On the mean nearest-neighbour distance and density of crystals that contain strontium

Collected below are the mean nearest-neighbour distance and density of 15 crystals that contain strontium, obtained from CHGNet 0.3.0 calculations carried out with the chgnet package. The mean atomic mass is not a calculated result. It follows directly from the chemical formula.

\begin{tabular}{lrrrr}
\hline
crystal & structure & mean atomic mass (u) & mean nearest-neighbour distance (Å) & density (g/cm³) \\
\hline
SrCaAl2O6 & P4/mmm & 27.8 & 2.0509 & 4.23 \\
SrSb2O6 & P-31m & 47.5 & 2.0821 & 5.29 \\
SrMnO3 & P6\_3/mmc & 38.1 & 2.0883 & 5.15 \\
Sr2TiSnO6 & Fm-3m & 43.8 & 2.1527 & 5.56 \\
Sr2TiSnO6 & R-3m & 43.8 & 2.1568 & 5.55 \\
Sr2HfTiO6 & P4/mmm & 49.8 & 2.1639 & 6.24 \\
SrFePbBiO6 & F-43m & 65.6 & 2.1969 & 7.78 \\
Sr3Hf2O7 & I4/mmm & 61.0 & 2.1993 & 6.76 \\
SrZrO3 & Imma & 45.4 & 2.2031 & 5.23 \\
SrCaHf2O6 & P4/mmm & 58.1 & 2.2310 & 6.88 \\
BaSrZr2O6 & Fm-3m & 50.3 & 2.2888 & 5.53 \\
SrO & rock salt & 51.8 & 2.6023 & 4.88 \\
SrZn2As2 & P-3m1 & 73.6 & 2.6872 & 5.24 \\
Sr3BiP & Pm-3m & 100.6 & 3.1209 & 4.36 \\
SrCd & CsCl type & 100.0 & 3.5303 & 4.90 \\
\hline
\end{tabular}

Where the mean nearest-neighbour distance is larger, the mean atomic mass is usually higher too. Counter to this trend, the mean nearest-neighbour distance of BaSrZr2O6 (2.2888 Å) is larger than that of SrFePbBiO6 (2.1969 Å), and yet the mean atomic mass of BaSrZr2O6 (50.3 u) is lower than that of SrFePbBiO6 (65.6 u). At the upper end of the mean nearest-neighbour distance values stands SrCd with 3.5303 Å. The lower end is held by SrCaAl2O6, with 2.0509 Å.